# A comparison of maximum atomic spin moment and density of states near the Fermi level in crystals that contain vanadium

For this report, 11 crystals that contain vanadium were studied. Their maximum atomic spin moment and density of states near the Fermi level, as calculated with r2SCAN+rVV10 in VASP 6.6.1, are shown in the table. A separate method, PBE, was used to relax the crystal structures before these calculations were made.

```json
[
  {"crystal": "TiVO4", "structure": "Cmmm", "max. spin moment of an atom (μB)": 1.0, "DOS within 0.2 eV of the Fermi level (states/eV per atom)": 0.4},
  {"crystal": "VRuSi", "structure": "P-62m", "max. spin moment of an atom (μB)": 1.1, "DOS within 0.2 eV of the Fermi level (states/eV per atom)": 0.8},
  {"crystal": "ZrHfVO6", "structure": "P3m1", "max. spin moment of an atom (μB)": 1.1, "DOS within 0.2 eV of the Fermi level (states/eV per atom)": 0.3},
  {"crystal": "VMoSe4", "structure": "Cmmm", "max. spin moment of an atom (μB)": 1.4, "DOS within 0.2 eV of the Fermi level (states/eV per atom)": 0.7},
  {"crystal": "NbVO4", "structure": "Cmmm", "max. spin moment of an atom (μB)": 1.7, "DOS within 0.2 eV of the Fermi level (states/eV per atom)": 0.4},
  {"crystal": "VWO4", "structure": "Cmmm", "max. spin moment of an atom (μB)": 1.8, "DOS within 0.2 eV of the Fermi level (states/eV per atom)": 0.3},
  {"crystal": "TaVO4", "structure": "Cmmm", "max. spin moment of an atom (μB)": 1.8, "DOS within 0.2 eV of the Fermi level (states/eV per atom)": 0.3},
  {"crystal": "VHI", "structure": "P6_3/mmc", "max. spin moment of an atom (μB)": 2.6, "DOS within 0.2 eV of the Fermi level (states/eV per atom)": 0.8},
  {"crystal": "VGe2B", "structure": "R3m", "max. spin moment of an atom (μB)": 2.8, "DOS within 0.2 eV of the Fermi level (states/eV per atom)": 0.5},
  {"crystal": "Mg7V", "structure": "Fm-3m", "max. spin moment of an atom (μB)": 2.8, "DOS within 0.2 eV of the Fermi level (states/eV per atom)": 0.7},
  {"crystal": "HfVSi", "structure": "half-Heusler", "max. spin moment of an atom (μB)": 2.9, "DOS within 0.2 eV of the Fermi level (states/eV per atom)": 0.4}
]
```

In this table, there is no clear relation between the density of states near the Fermi level and the maximum atomic spin moment. The 5 crystals that contain oxygen have a mean maximum atomic spin moment of 1.5 μB, while the others have a mean maximum atomic spin moment of 2.3 μB. Among these crystals, the maximum atomic spin moment is largest for HfVSi (2.9 μB) and smallest for TiVO4 (1.0 μB).